Effective electron mass, maximum zone-centre phonon frequency without LO shift, density and minimum direct gap for a set of crystals of two elements

This table contains 9 crystals of two elements and their effective electron mass, maximum zone-centre phonon frequency without LO shift, density and minimum direct gap, each calculated with PBEsol in VASP 6.6.1.

```
crystal          electron mass (mₑ)  max. phonon at Γ, no LO shift (cm⁻¹)  density (g/cm³)  minimum direct gap (eV)
RbI (CsCl type)                0.27                                  62.4              4.3                      3.7
TiO2 (P3_221)                  1.15                                 975.2              2.2                      3.5
PbTe (P6_3/mmc)                0.15                                 106.3              6.7                      1.0
MgF2 (P3_121)                  0.69                                 633.2              1.6                      6.6
LiN3 (R-3m)                    1.62                                2276.9              1.9                      4.1
Ag2S (Pn-3m)                   0.36                                 379.6              5.4                      1.7
CdS (P3m1)                     0.11                                 296.8              4.8                      1.0
TiO2 (P6_422)                  1.15                                 975.2              2.2                      3.5
KBr (rock salt)                0.37                                 112.6              2.8                      4.3
```

LiN3 shows the highest maximum zone-centre phonon frequency without LO shift, 2276.9 cm⁻¹, while RbI shows the lowest maximum zone-centre phonon frequency without LO shift, 62.4 cm⁻¹. As a rule, though with exceptions, the crystals with a larger effective electron mass also have a higher maximum zone-centre phonon frequency without LO shift. The tendency does not hold for RbI and CdS. Although RbI has the larger effective electron mass, 0.27 mₑ compared with 0.11 mₑ, its maximum zone-centre phonon frequency without LO shift of 62.4 cm⁻¹ is lower than the 296.8 cm⁻¹ of CdS.